### Change in volume per atom, distance to the site's neighbours and substitution energy across tungsten-doped crystals

The table below lists the change in volume per atom, distance to the site's neighbours and substitution energy of 15 tungsten-doped crystals, all calculated with PET-OMat-S in UPET 0.3.1.

```
crystal    crystal structure                                                                defect  change in volume (%)  mean distance to neighbours (Å)  substitution energy (eV)
Ti5C2N3                 C2/m                                             W-doped, cell of 30 atoms                 0.221                           2.1600                     2.149
TiNbSi4                 F222                                             W-doped, cell of 36 atoms                -0.775                           2.6881                     0.584
TiTaRe2              Heusler                                             W-doped, cell of 32 atoms                 0.191                           2.7273                     0.423
VFeN2                  P-4m2                                             W-doped, cell of 32 atoms                 1.063                           1.9501                     1.609
TiNbCo4                F-43m                                             W-doped, cell of 24 atoms                -0.747                           2.7717                     0.649
TaNbCo4                F-43m                                             W-doped, cell of 24 atoms                -0.604                           2.7897                     0.523
VRu                CsCl type                                             W-doped, cell of 32 atoms                 0.877                           2.7388                     0.927
Zr3HfC3N                 R3m                                             W-doped, cell of 32 atoms                -0.997                           2.2566                     3.007
VMoN2                  P-3m1                                             W-doped, cell of 32 atoms                 0.112                           2.1049                     0.260
TaCo3             Cu3Au type                                             W-doped, cell of 32 atoms                -0.395                           2.5383                     0.670
ZrHfMo4                F-43m                                             W-doped, cell of 24 atoms                -1.280                           3.1436                     1.454
TiTaNb2C4               P2/m                                             W-doped, cell of 32 atoms                -0.496                           2.1970                     1.600
PbTe               rock salt                                             W-doped, cell of 32 atoms                -2.385                           2.8917                     3.783
GaN                 wurtzite  W-doped, +0.75% biaxial strain in the (0001) plane, cell of 36 atoms                 0.593                           2.0330                     3.723
TaNbC2                 P-6m2                                             W-doped, cell of 36 atoms                -0.616                           2.2358                    -0.179
```

I don't see any clear relation between distance to the site's neighbours and substitution energy in this table. The highest substitution energy belongs to W-doped PbTe (3.783 eV), the lowest to W-doped TaNbC2 (-0.179 eV). Defect energies are given for neutral defects, with atoms exchanged with the pure elements.